Table of crystals that contain lanthanum with effective hole mass, volume per atom and band gap

The table lists effective hole mass, volume per atom and band gap for 15 crystals that contain lanthanum. We compute all values with r2SCAN in VASP 6.6.1.

| crystal | hole mass (mₑ) | volume per atom (Å³) | band gap (eV) |
|---|---|---|---|
| LaAlSe3 (R-3c) | 0.4 | 23.9 | 0.982 |
| LaSc3Al4O12 (Im-3m) | 0.7 | 9.8 | 2.102 |
| KLaTi2O6 (Pmm2) | 1.4 | 12.0 | 2.234 |
| LaBiO3 (P-3m1) | 1.9 | 15.9 | 2.800 |
| La3Y3Nb2O14 (C2) | 1.8 | 14.0 | 3.312 |
| La2LuAlO6 (P-6m2) | 2.2 | 14.9 | 3.843 |
| NaLaZr2O6 (Amm2) | 1.5 | 14.1 | 3.933 |
| LaLuTaNbO8 (P2) | 2.0 | 12.9 | 3.975 |
| LaAlO3 (I4/mcm) | 1.4 | 10.9 | 4.060 |
| NaLaHf2O6 (Amm2) | 1.4 | 13.6 | 4.258 |
| LaAlO3 (R-3c) | 1.6 | 10.9 | 4.397 |
| LaYO3 (C2/m) | 2.0 | 15.0 | 4.406 |
| LaYH2O4 (P-1) | 2.5 | 12.2 | 4.442 |
| La2MgSiO6 (R-3) | 1.8 | 11.0 | 4.473 |
| LaLuO3 (Pnma) | 1.2 | 14.7 | 4.728 |

Comparing the volume per atom with the band gap across the table reveals no clear pattern. The volume per atom is largest for LaAlSe3 (23.9 Å³) and smallest for LaSc3Al4O12 (9.8 Å³).

These calculations do not show whether all of these crystals can be made, and some exist only on paper.